### Calculated band gaps for crystals of three elements

Here are 9 crystals of three elements with their band gaps, calculated with HSE06 using VASP 6.6.1. These calculations start from structures that had already been relaxed with PBEsol. As for the mean atomic mass, that is taken from the formula rather than calculated.

```
crystal                    mean atomic mass (u)  band gap (eV)
HgCdSe2 (P6_3mc)                          117.7            0.6
Al4Sb3P (P-43m)                            63.0            1.6
SrHfO3 (cubic perovskite)                  62.8            5.3
Hf3GeO8 (P2/m)                             61.3            4.2
Hf2GeO6 (C222)                             58.4            6.0
SrCdF4 (P4/mmm)                            46.0            6.2
SiGe6O8 (P6_3mc)                           39.5            3.6
CaSO4 (F-43m)                              22.7            6.6
Li2TiF6 (P4_2/mnm)                         19.5            6.7
```

In terms of band gap, the range runs from 0.6 eV for HgCdSe2 up to 6.7 eV for Li2TiF6. On the whole, the band gap falls as the mean atomic mass rises in this table. SrHfO3 and SiGe6O8 go the other way. The mean atomic mass is 62.8 u for SrHfO3 and 39.5 u for SiGe6O8, so higher for SrHfO3, but the band gap of SrHfO3 is larger, 5.3 eV against 3.6 eV. With 63.0 u for Al4Sb3P and 62.8 u for SrHfO3, the mean atomic mass is close, but the band gap comes out at 1.6 eV and 5.3 eV respectively.